Here the calculated static permittivity, minimum optical phonon frequency and effective electron mass are shown for 13 crystals that contain germanium. The values come from PBE calculations carried out in VASP 6.6.1.

```
crystal           static relative permittivity  min. optical phonon at Γ (cm⁻¹)  electron mass (mₑ)
Rb2GeF6 (P-3m1)                            7.6                             54.2                0.65
TiGe2SnO6 (R3m)                           31.8                             65.1                1.35
GeO2 (P4_12_12)                            5.7                             66.8                0.47
TiGeO4 (Pmn2_1)                          118.6                             68.9                0.58
Hf2GeN4 (I-42d)                           30.5                             71.6                0.57
Si2GeC3 (P6_3mc)                          10.7                            102.6                0.44
Ge3N4 (P6_3/m)                            10.2                            104.6                0.23
GeSnO4 (I-4)                               5.7                            120.2                0.53
Mg4SiGeO8 (P3m1)                           8.6                            135.0                0.41
SiGe5N8 (F-43m)                           16.4                            140.3                0.39
SiGe2SnO8 (P2)                            15.7                            156.8                0.23
GeO2 (Pbcn)                               15.2                            176.9                0.19
SiGe3O8 (P2)                              14.4                            187.6                0.25
```

The minimum optical phonon frequency ranges from 54.2 cm⁻¹ for Rb2GeF6 to 187.6 cm⁻¹ for SiGe3O8. In this table, a higher minimum optical phonon frequency mostly goes along with a smaller effective electron mass.

One exception is SiGe5N8 compared with Ge3N4: its minimum optical phonon frequency is higher, 140.3 cm⁻¹ against 104.6 cm⁻¹, but its effective electron mass of 0.39 mₑ is larger than the 0.23 mₑ of Ge3N4. Among the crystals, 5 contain silicon. Their mean minimum optical phonon frequency is 144.5 cm⁻¹, compared with 91.0 cm⁻¹ for the remaining ones.